## Calculated minimum direct gap, effective hole mass and density of crystals of space group P-6m2

Using VASP at the r2SCAN+rVV10 level, the minimum direct gap, effective hole mass and density were computed for 16 crystals of space group P-6m2, and the table below reports them. The mean atomic mass is not a calculated result. It follows directly from the chemical formula. Some of these crystals exist only on paper, and calculations like these cannot show whether all of them can be made.

```
crystal   minimum direct gap (eV)  mean atomic mass (u)  hole mass (mₑ)  density (g/cm³)
Al2SeS                       2.68                 41.25           0.582             2.93
Ga2SeS                       1.63                 62.62           0.388             4.50
W3MoS8                       1.53                 75.33           0.703             6.90
GaInS2                       1.50                 62.17           0.462             4.33
WMoO4                        1.45                 57.30           0.489             8.41
BePbS2                       1.39                 70.08           1.159             4.70
W3MoO8                       1.36                 64.62           0.485             9.45
W3MoSe8                      1.31                106.60           0.896             8.52
ScPbPCl2                     1.14                 70.81           1.288             3.39
ScPbPI2                      1.14                107.39           1.061             4.53
ZnSnTe2                      1.13                109.82           0.619             4.88
MoSeS                        0.86                 68.99           0.809             5.93
ZnSnSe2                      0.76                 85.51           0.416             4.68
WMoSe2S2                     0.69                 83.64           0.785             7.19
ZnPbSe2                      0.55                107.63           1.058             5.82
MoTeSe                       0.55                100.84           0.988             7.25
```

With one element stepping down its group through W3MoO8 1.36 eV, W3MoS8 1.53 eV, W3MoSe8 1.31 eV, the minimum direct gap follows no single direction. For most pairs of crystals in the table, the one whose mean atomic mass is higher has the smaller minimum direct gap. The comparison between W3MoS8 and W3MoO8 departs from this pattern, since W3MoS8 has the higher mean atomic mass, 75.33 u against 64.62 u, while its minimum direct gap is larger, 1.53 eV against 1.36 eV. A mean minimum direct gap of 0.81 eV is found for the 3 crystals that contain zinc, and one of 1.33 eV for the remaining crystals.